The following table contains calculated surface energy and mean nearest-neighbour distance for 10 films with (110) faces. All calculations used SevenNet-l3i5 and were run in SevenNet.

```
crystal           crystal structure    film  surface energy (J/m²)  mean nearest-neighbour distance (Å)
MnAl2Co(110)                 P4/mmm   4.0 Å                  1.883                                2.477
Pd4Pt2Si2Ge(110)               Amm2   6.9 Å                  1.155                                2.399
TiVC2(110)                   P4/mmm  10.5 Å                  1.647                                2.074
MnAlCoCu(110)                  P4mm   6.3 Å                  1.471                                2.445
Ru(110)                         fcc  16.0 Å                  3.123                                2.633
NiRu(110)                    P4/mmm  16.5 Å                  2.243                                2.579
WSiGe(110)                     I4mm   7.0 Å                  1.535                                2.573
LiMg2Ag(110)                Heusler  11.8 Å                  0.534                                2.854
CuI(110)                zinc blende  19.0 Å                  0.103                                2.591
TiVSi4(110)                    F222   4.0 Å                  1.685                                2.582
```

The values of mean nearest-neighbour distance span the interval between 2.074 Å, for TiVC2(110), and 2.854 Å, for LiMg2Ag(110). The data do not reveal any clear connection between the surface energy and the mean nearest-neighbour distance.